Table of longitudinal speed of sound, elastic constant C12 and elastic constant C13: crystals that contain nitrogen

For 10 crystals that contain nitrogen, the longitudinal speed of sound, elastic constant C12 and elastic constant C13 were calculated with PET-OMat-S, using UPET. The values are collected below. Not all of these crystals are necessarily possible to make. The calculations do not settle that, and some exist only on paper.

```
crystal	structure	longitudinal speed of sound (km/s)	C12 (GPa)	C13 (GPa)
HfNb2WN2	P4mm	5.2	188.5	186.6
InBN2	P-4m2	7.4	76.8	139.8
HfTiMoN3	P3m1	6.2	172.8	233.6
SiGe5N8	I-4	8.0	151.5	148.8
ZnGeN2	I-42d	7.0	112.0	123.2
V5CN4	I4/m	9.0	236.2	156.9
ZrNbCN	I4_1md	8.0	120.6	124.5
TaVN	P3m1	5.7	140.3	163.7
Ta4WCN4	P3m1	6.3	187.3	182.8
NbCrRu4N6	P-3m1	6.4	305.4	176.2
```

The longitudinal speed of sound is highest for V5CN4 (9.0 km/s) and lowest for HfNb2WN2 (5.2 km/s). The longitudinal speed of sound and the elastic constant C13 tend to run against each other. A higher longitudinal speed of sound usually comes with a lower elastic constant C13. One case against the tendency: V5CN4 has a longitudinal speed of sound of 9.0 km/s and ZnGeN2 one of 7.0 km/s, but the elastic constant C13 of V5CN4 (156.9 GPa) is higher than that of ZnGeN2 (123.2 GPa). The tendency also breaks for Ta4WCN4 and TaVN. The longitudinal speed of sound is higher for Ta4WCN4 (6.3 km/s) than for TaVN (5.7 km/s), yet the elastic constant C13 is higher for Ta4WCN4 (182.8 GPa) than for TaVN (163.7 GPa). Averaged over the 3 crystals that contain carbon, the longitudinal speed of sound is 7.8 km/s. Over the rest it is 6.6 km/s.